**Change in volume per atom and distance to the site's neighbours across point defects in crystals that contain germanium**

This entry collects the change in volume per atom and distance to the site's neighbours of 7 point defects in crystals that contain germanium. All values come from PBE calculations run in CP2K 2026.2.

<table>
<tr><th>crystal</th><th>crystal structure</th><th>defect</th><th>change in volume (%)</th><th>mean distance to neighbours (Å)</th></tr>
<tr><td>GeO2</td><td>P4_2/mnm</td><td>12.5% F, −1.6% biaxial strain in the (001) plane</td><td>5.33</td><td>2.085</td></tr>
<tr><td>SiGe5</td><td>I-4m2</td><td>As-doped, cell of 30 atoms</td><td>1.98</td><td>2.558</td></tr>
<tr><td>Ge</td><td>P6_3/mmc</td><td>12.5% In</td><td>5.70</td><td>2.692</td></tr>
<tr><td>SiGe2Sn</td><td>P3m1</td><td>25% As, +2% biaxial strain in the (0001) plane</td><td>2.46</td><td>2.693</td></tr>
<tr><td>SiGe</td><td>zinc blende</td><td>6.25% Bi</td><td>2.92</td><td>2.738</td></tr>
<tr><td>SiGeSn2</td><td>P-4m2</td><td>As-doped, cell of 32 atoms</td><td>1.32</td><td>2.758</td></tr>
<tr><td>GeSn3Te4</td><td>Cm</td><td>6.25% As, +1.2% biaxial strain in the (10-10) plane</td><td>−1.10</td><td>2.994</td></tr>
</table>

No crystal here exceeds GeSn3Te4 with 6.25% As in distance to the site's neighbours, and none falls below GeO2 with 12.5% F, whose value of 2.085 Å compares with 2.994 Å for GeSn3Te4 with 6.25% As. Sorting the table by change in volume per atom shows the distance to the site's neighbours changing in the opposite direction in most cases, if not in all. Not every pair follows it, however. For SiGe with 6.25% Bi the change in volume per atom is 2.92 % and for As-doped SiGe5 it is 1.98 %, so SiGe with 6.25% Bi has the larger change in volume per atom, but its distance to the site's neighbours of 2.738 Å is larger than the 2.558 Å found for As-doped SiGe5. The 3 crystals that contain tin have a mean distance to the site's neighbours of 2.815 Å, while the remaining ones average 2.518 Å.